For 6 crystals that contain niobium, the densities were calculated with PBE. The calculations were performed with VASP, and the results are collected in the table. Mean atomic masses were obtained from the chemical formulas rather than from the calculations.

| crystal | structure | mean atomic mass (u) | density (g/cm³) |
|---|---|---|---|
| SrNbO3 | cubic perovskite | 46 | 5.665 |
| NbSnPb2Se6 | P4/mmm | 110 | 6.333 |
| KNaNb2O6 | R3m | 34 | 4.371 |
| ZrNbRu2Si2 | Pm | 74 | 7.929 |
| NbRu11 | R32 | 100 | 11.826 |
| LiNbZnO4 | P4_322 | 33 | 4.759 |

With 11.826 g/cm³, NbRu11 has the highest density of all crystals in the table, whereas the density of KNaNb2O6 is lowest, at 4.371 g/cm³. Where the density is higher, the mean atomic mass is mostly higher too.

This trend is not followed by ZrNbRu2Si2 and NbSnPb2Se6. For ZrNbRu2Si2, the density is 7.929 g/cm³ and the mean atomic mass is 74 u, while for NbSnPb2Se6 they are 6.333 g/cm³ and 110 u. Thus the density of ZrNbRu2Si2 is higher, but its mean atomic mass is lower. More room is taken up per atom in NbSnPb2Se6 than in ZrNbRu2Si2, at 28.84 Å³ and 15.44 Å³ respectively. For this reason NbSnPb2Se6 is the less dense of the two, although its atoms are heavier. Among the crystals in the table, 3 contain oxygen. Their mean density is 4.932 g/cm³, while that of the others is 8.696 g/cm³.